Table of minimum direct gap, ionisation energy and electron affinity, films that contain nitrogen

The table lists 7 films that contain nitrogen with their minimum direct gap, ionisation energy and electron affinity, calculated with TASK in VASP. Prior to these calculations, all structures had been relaxed with HSE06.

| crystal | crystal structure | film | minimum direct gap (eV) | ionisation energy (eV) | electron affinity (eV) |
|---|---|---|---|---|---|
| Ba3ZnN2O(110) | P4/mmm | 14.4 Å | 1.3 | 1.881 | 0.60 |
| Mg3N2(10-10) | P6_3/mmc | 12.0 Å | 1.4 | 2.788 | 1.38 |
| InAlN2(100) | Pna2_1 | 8.6 Å | 2.2 | 5.213 | 3.13 |
| CdGeN2(010) | Pna2_1 | 13.7 Å | 2.0 | 5.641 | 3.69 |
| SiN2(001) | Pa-3 | 4.4 Å | 4.4 | 5.706 | 1.33 |
| HC2N3(110) | Cmc2_1 | 11.6 Å | 4.1 | 6.672 | 2.92 |
| TaNO(100) | P2_1/c | 14.7 Å | 2.5 | 6.879 | 4.41 |

Ionisation energy: maximum for TaNO(100) (6.879 eV), minimum for Ba3ZnN2O(110) (1.881 eV). As a rule, the ionisation energy rises with the minimum direct gap in this table. An exception is SiN2(001): its minimum direct gap is larger than that of TaNO(100) (4.4 eV against 2.5 eV), yet its ionisation energy is lower (5.706 eV against 6.879 eV).